The table covers 13 crystals of space group Amm2. Their density and bulk modulus were not measured but calculated, using PET-OMat-S as implemented in UPET.

```
crystal        density (g/cm³)  bulk modulus (GPa)
Al4PN3                     2.9                 140
SrZrSi2                    4.2                  53
Ga2In2AsP3                 4.6                  61
Zr2HfTi5N4                 6.6                 185
Ba2HfTiO6                  6.9                 127
Ti3AlCoNiRh2               7.3                 163
Ti3Co2PtSi2Ge              7.7                 172
Ti2AlCo2Ir                 8.8                 175
Hf3NbO8                    9.4                 170
Mn2Fe2Ni3Pt                9.9                 138
W2Si3Ge                   10.3                 203
Hf3CoNi2P3                10.6                 179
TaNbN2                    11.4                 332
```

The bulk modulus was highest for TaNbN2 and lowest for SrZrSi2, with values of 332 GPa and 53 GPa. In most pairs of crystals, the one with the higher density also had the higher bulk modulus. Not every pair followed it. Mn2Fe2Ni3Pt had a higher density than Zr2HfTi5N4 (9.9 g/cm³ against 6.6 g/cm³), but a bulk modulus of 138 GPa, which was lower than the 185 GPa of Zr2HfTi5N4. Averaged over the 3 crystals that contain nitrogen, the bulk modulus was 219 GPa. For the remaining crystals the mean was 144 GPa.